I ran PBEsol calculations in GPAW for 18 point defects in crystals that contain germanium, and the table below gives the distance to the site's neighbours, density of states near the Fermi level and change in volume per atom that came out of them.

```
crystal    crystal structure                                                               defect  mean distance to neighbours (Å)  DOS within 0.4 eV of the Fermi level (states/eV per atom)  change in volume (%)
Hf3Ge2                P4/mbm                                           As-doped, cell of 30 atoms                             2.77                                                       0.61                −0.075
BaGe5                   Imma                                                               10% As                             2.65                                                       0.32                 1.078
Si7Ge                     R3  P-doped, −1.5% biaxial strain in the (0001) plane, cell of 32 atoms                             2.34                                                       0.19                −0.183
SiGe2Sn                  R3m                                           Sb-doped, cell of 28 atoms                             2.64                                                       0.16                 0.377
TaGe2                 P6_222                                           Bi-doped, cell of 27 atoms                             2.89                                                       0.33                 2.655
Si2GeC                    Cm                                                               25% As                             2.38                                                       0.15                 0.103
Ti2SiGe                 Pmmm                                                             12.5% Sb                             2.87                                                       0.65                 2.010
GeSn                      Pm                                                                25% P                             2.52                                                       0.19                −2.177
SiGeSn                  P3m1                                                             12.5% Ga                             2.44                                                       0.12                −1.973
Si3Ge4C                 P3m1                                                             8.33% Mn                             2.36                                                       0.16                −0.762
Zr5Ge3              P6_3/mcm                                           Ta-doped, cell of 32 atoms                             3.19                                                       0.57                −0.835
TiSiGe                  F222                                                               25% Nb                             2.73                                                       0.29                 0.681
Si3Ge4Sn                P3m1                                           As-doped, cell of 32 atoms                             2.50                                                       0.13                 0.381
Si5Ge2C3                  Cm                                                               10% Ga                             2.02                                                       0.14                 0.492
BaPtGe                 P2_13                                                              12.5% K                             3.78                                                       0.36                −0.149
SiGe5C2                 P3m1                                           As-doped, cell of 32 atoms                             2.39                                                       0.18                 0.494
Si2GeSnC2               P3m1                                            B-doped, cell of 24 atoms                             2.13                                                       0.11                 1.062
SiGe7                     R3                                            B-doped, cell of 32 atoms                             2.13                                                       0.17                −2.809
```

- The density of states near the Fermi level and the distance to the site's neighbours broadly go together here, so that a higher density of states near the Fermi level usually comes with a larger distance to the site's neighbours.
- Not every pair fits, though. B-doped SiGe7 has a density of states near the Fermi level of 0.17 states/eV per atom and SiGeSn with 12.5% Ga one of 0.12 states/eV per atom, so B-doped SiGe7 is the one with the higher density of states near the Fermi level, and still its distance to the site's neighbours of 2.13 Å is smaller than the 2.44 Å of SiGeSn with 12.5% Ga.
- P-doped Si7Ge and As-doped Si3Ge4Sn go against it too, since P-doped Si7Ge has the higher density of states near the Fermi level (0.19 states/eV per atom against 0.13 states/eV per atom) and yet its distance to the site's neighbours is smaller than that of As-doped Si3Ge4Sn (2.34 Å against 2.50 Å).
- If you separate out the 12 crystals that contain silicon, their mean density of states near the Fermi level is 0.20 states/eV per atom, against 0.40 states/eV per atom for the remaining ones.